The band gap, effective hole mass and volume per atom of 12 crystals that contain caesium were calculated with PBEsol by means of GPAW 26.7.0. The values are reported in the table below.

| crystal | structure | band gap (eV) | hole mass (mₑ) | volume per atom (Å³) |
|---|---|---|---|---|
| CsGaCl3 | Fm-3m | 1.2 | 0.645 | 27.68 |
| CsKCdSe2 | P-4m2 | 0.9 | 1.127 | 34.18 |
| Cs2InBiF6 | Fm-3m | 1.8 | 0.301 | 22.39 |
| Cs4Si2AsP3 | Cm | 1.2 | 0.699 | 32.80 |
| CsAu | CsCl type | 0.7 | 0.136 | 36.38 |
| CsMgSb | P4/nmm | 0.8 | 0.492 | 35.21 |
| CsRbCu2S4 | Amm2 | 0.8 | 2.236 | 32.74 |
| Cs2SnPbBr4Cl2 | I4/mmm | 0.8 | 0.085 | 37.61 |
| Cs2CuBiCl6 | Fm-3m | 0.8 | 0.448 | 27.86 |
| CsAuI2Cl | I4/mmm | 0.4 | 0.132 | 36.75 |
| CsSi | I4_1/acd | 1.1 | 1.183 | 35.67 |
| CsLuBr2Cl2 | R3m | 4.2 | 1.538 | 32.37 |

At one end of the range lies CsLuBr2Cl2, with a band gap of 4.2 eV, and at the other end lies CsAuI2Cl, with a band gap of 0.4 eV. In general, a larger volume per atom is accompanied by a smaller band gap, although the relation is not strict. An exception is provided by CsSi and CsRbCu2S4. The volume per atom is larger for CsSi, at 35.67 Å³ compared with 32.74 Å³, yet the band gap of CsSi is larger, at 1.1 eV compared with 0.8 eV. The comparison of Cs4Si2AsP3 with CsLuBr2Cl2 is instructive. With a volume per atom of 32.80 Å³ and 32.37 Å³, respectively, the two are almost alike in this respect, but their band gaps of 1.2 eV and 4.2 eV are clearly distinct. The band gaps obtained with PBEsol usually fall below the measured values. The calculations do not establish that every one of these crystals can be made, and a number of them exist only on paper.